## Computed density, product of resistivity and mean free path, mean nearest-neighbour distance and Drude plasma energy across crystals of the Cu3Au type that contain lead

In this experiment the density, product of resistivity and mean free path, mean nearest-neighbour distance and Drude plasma energy of 8 crystals of the Cu3Au type that contain lead were computed with PBEsol, and VASP 6.6.1 was used for all runs. The table collects the results.

```
crystal,density (g/cm³),resistivity × mean free path (×10⁻¹⁶ Ω m²),mean nearest-neighbour distance (Å),Drude plasma energy (eV)
Al3Pb,5.784,5.93,3.081,11.236
AlPb3,9.763,8.41,3.391,8.598
YPb3,10.622,10.04,3.399,6.879
NaPb3,9.388,9.57,3.429,7.316
CaPb3,9.534,21.28,3.441,4.618
LaPb3,10.859,10.39,3.451,6.601
KPb3,8.941,10.07,3.514,6.718
K3Pb,3.025,25.69,3.979,2.573
```

Of all crystals in the table, K3Pb has the largest mean nearest-neighbour distance, at 3.979 Å, and Al3Pb the smallest, at 3.081 Å. In most pairs of crystals, the one with the higher Drude plasma energy has the smaller mean nearest-neighbour distance. The Drude plasma energy of KPb3 is higher than that of CaPb3, 6.718 eV compared with 4.618 eV, and still its mean nearest-neighbour distance is larger: 3.514 Å for KPb3, 3.441 Å for CaPb3.